For 6 sheets that contain selenium, the table gives the band gap, effective electron mass and effective hole mass as calculated with optB88-vdW in SIESTA 5.4.2. The geometries come from an earlier relaxation with r2SCAN+D3(BJ).

```
crystal             form  band gap (eV)  electron mass (mₑ)  hole mass (mₑ)
HfSeS           2 layers           0.85               0.503           0.210
BiSbTe2Se       2 layers           0.56               0.089           0.334
MoSe2           4 layers           0.93               0.560           0.963
Pt2Sn2SeS7      2 layers           1.33               0.792           1.197
WMoSe3S         2 layers           1.26               0.513           1.310
Mo2SeS3     single layer           1.56               0.482           2.894
```

Where the band gap is larger, the effective hole mass is mostly larger too. The tendency does not hold for HfSeS and BiSbTe2Se: the band gap of HfSeS is larger (0.85 eV against 0.56 eV), but its effective hole mass, 0.210 mₑ, is smaller than that of BiSbTe2Se, 0.334 mₑ. At the extremes of effective hole mass stand Mo2SeS3 with 2.894 mₑ and HfSeS with 0.210 mₑ. The mean effective hole mass is 1.722 mₑ for the 3 crystals that contain molybdenum and 0.580 mₑ for all others.